Calculations with r2SCAN+rVV10, run in the unnamed plane-wave code, provide the Fermi velocity, density of states near the Fermi level, mean nearest-neighbour distance and formation energy of the 7 crystals of two elements below.

| crystal | structure | mean Fermi velocity (×10⁵ m/s) | DOS within 0.2 eV of the Fermi level (states/eV per atom) | mean nearest-neighbour distance (Å) | formation energy (eV/atom) |
|---|---|---|---|---|---|
| ThCu2 | P6/mmm | 4.4 | 0.634 | 2.690 | -0.1763 |
| ThZn2 | P6/mmm | 3.6 | 0.982 | 2.790 | -0.2912 |
| CoW | P4/mmm | 6.1 | 0.501 | 2.614 | 0.1815 |
| CoCu | CsCl type | 3.8 | 0.843 | 2.428 | 0.3069 |
| Se2C | CdI2 type | 6.2 | 0.569 | 2.250 | 1.4429 |
| LaI | NiAs type | 3.9 | 0.473 | 3.331 | -1.5013 |
| NbSi2 | I4/mmm | 7.3 | 0.285 | 2.675 | -0.4453 |

No crystal here exceeds LaI in mean nearest-neighbour distance (3.331 Å), and none falls below Se2C (2.250 Å). In most pairs of crystals, the one with the larger mean nearest-neighbour distance has the lower formation energy. Against the trend, the formation energy of ThCu2 is higher than that of NbSi2, -0.1763 eV/atom against -0.4453 eV/atom, although its mean nearest-neighbour distance is larger, 2.690 Å against 2.675 Å.